### Density and volume per atom across crystals with the wurtzite structure

This screening covered 10 crystals with the wurtzite structure. Their density and volume per atom were computed with revPBE in GPAW 26.7.0 and are collected in the table. Keep in mind that the mean atomic mass is taken from the formula and is not an output of the calculations.

```
crystal	density (g/cm³)	volume per atom (Å³)	mean atomic mass (u)
MgS	2.0	23.66	28.18
BP	2.9	11.93	20.89
SiC	3.1	10.68	20.05
AlN	3.1	10.84	20.49
ZnS	3.9	20.78	48.72
CdS	4.5	26.72	72.23
GaAs	4.9	24.54	72.32
InAs	5.2	30.26	94.87
ZnO	5.3	12.71	40.69
GaN	5.6	12.33	41.87
```

Of all the crystals in the table, InAs has the largest volume per atom (30.26 Å³) and SiC has the smallest volume per atom (10.68 Å³). Sorting the table by mean atomic mass shows the volume per atom mostly increasing along with it. The rule does not hold for every pair. Although GaN has the higher mean atomic mass (41.87 u, compared with 28.18 u for MgS), its volume per atom of 12.33 Å³ is smaller than the 23.66 Å³ of MgS. The 3 crystals that contain sulfur have a mean volume per atom of 23.72 Å³, compared with 16.18 Å³ for the rest. It is worth remembering that revPBE usually gives slightly larger volumes than measured, and therefore slightly low densities.